## Point defects in crystals that contain yttrium: distance to the site's neighbours and density of states near the Fermi level

Included here are 13 point defects in crystals that contain yttrium, each with its distance to the site's neighbours and density of states near the Fermi level. The calculations were carried out in VASP 6.6.1 at the r2SCAN level.

| crystal | crystal structure | defect | mean distance to neighbours (Å) | DOS within 0.4 eV of the Fermi level (states/eV per atom) |
|---|---|---|---|---|
| YCI | – | 12.5% N, sheet | 1.352 | 0.22 |
| YAl3 | Cu3Au type | 25% Ca | 3.011 | 0.29 |
| Y3Pd4 | R-3 | 12.5% Au | 2.992 | 0.53 |
| YCl | – | 12.5% S, sheet | 2.614 | 0.93 |
| YB2 | P6/mmm | 6.25% C | 1.868 | 0.27 |
| YAl2 | cubic Laves | Sn-doped, cell of 24 atoms | 2.881 | 0.42 |
| YSi2 | I4_1/amd | Hf-doped, cell of 30 atoms | 3.001 | 0.40 |
| YAlNi | P-62m | Cu-doped, cell of 27 atoms | 2.849 | 0.68 |
| YSi3 | I4/mmm | 25% Hf | 2.908 | 0.39 |
| YAs | rock salt | Sb-doped, cell of 32 atoms | 3.004 | 0.08 |
| Ba2YCu3O8 | P4/mmm | 12.5% S | 2.364 | 0.51 |
| YOs2 | P6_3/mmc | 25% Ca | 3.153 | 0.88 |
| YSe | rock salt | 12.5% P | 2.719 | 0.40 |

Sorting by density of states near the Fermi level does not bring the values of distance to the site's neighbours into any recognisable order. Of the crystals listed, Sb-doped YAs has the lowest density of states near the Fermi level (0.08 states/eV per atom) and YCl with 12.5% S the highest (0.93 states/eV per atom).